### Results for nickel-doped crystals that contain oxygen: gap between filled and empty levels, substitution energy, distance to the site's neighbours and change in volume per atom

Calculations with PBEsol in Quantum ESPRESSO 7.5 gave the gap between filled and empty levels, substitution energy, distance to the site's neighbours and change in volume per atom of the 6 nickel-doped crystals that contain oxygen shown below.

```
crystal  crystal structure                      defect  gap between filled and empty levels (eV)  substitution energy (eV)  mean distance to neighbours (Å)  change in volume (%)
ZrO2                P2_1/c  Ni-doped, cell of 24 atoms                                      1.01                    10.110                            2.082                 -2.29
Rh2O3                 R-3c  Ni-doped, cell of 40 atoms                                      0.00                    -0.299                            2.015                 -0.81
MgZn3O4              I-42m  Ni-doped, cell of 32 atoms                                      0.00                     2.542                            1.946                 -0.18
ZnO            zinc blende  Ni-doped, cell of 54 atoms                                      0.00                     2.477                            1.940                 -0.12
SrTiO3    cubic perovskite  Ni-doped, cell of 35 atoms                                      1.13                     7.862                            1.884                 -1.88
Cu2O                 Pn-3m  Ni-doped, cell of 24 atoms                                      0.00                     0.521                            1.819                 -1.10
```

- At the two ends of the range in substitution energy stand Ni-doped ZrO2, with 10.110 eV, and Ni-doped Rh2O3, with -0.299 eV.
- The gap between filled and empty levels and the substitution energy broadly increase together across the table.
- An exception is Ni-doped SrTiO3. With a larger gap between filled and empty levels than Ni-doped ZrO2 (1.13 eV and 1.01 eV), it has the lower substitution energy (7.862 eV and 10.110 eV).